**Band gap and mean nearest-neighbour distance in a set of crystals of space group Cm**

The table below lists band gap and mean nearest-neighbour distance for 8 crystals of space group Cm, all calculated with PBEsol in VASP 6.6.1.

```
crystal        band gap (eV)  mean nearest-neighbour distance (Å)
AlIn4As3N2             0.000                                 2.29
AlIn4As3P2             0.305                                 2.51
CuAg2SeC3S2N3          1.917                                 1.53
Hg5PbSe4S2             0.000                                 2.61
Al5Ga2InN8             2.683                                 1.91
La2Ga3In9              0.000                                 2.81
Zr3HfO8                4.416                                 2.00
BaSr3Hg2Bi4            0.000                                 3.12
```

Crystals with a larger band gap mostly have a smaller mean nearest-neighbour distance, though not in every case. An exception shows up with Zr3HfO8, whose band gap of 4.416 eV is larger than that of CuAg2SeC3S2N3 (1.917 eV). Its mean nearest-neighbour distance, 2.00 Å, is nonetheless larger than the 1.53 Å of CuAg2SeC3S2N3.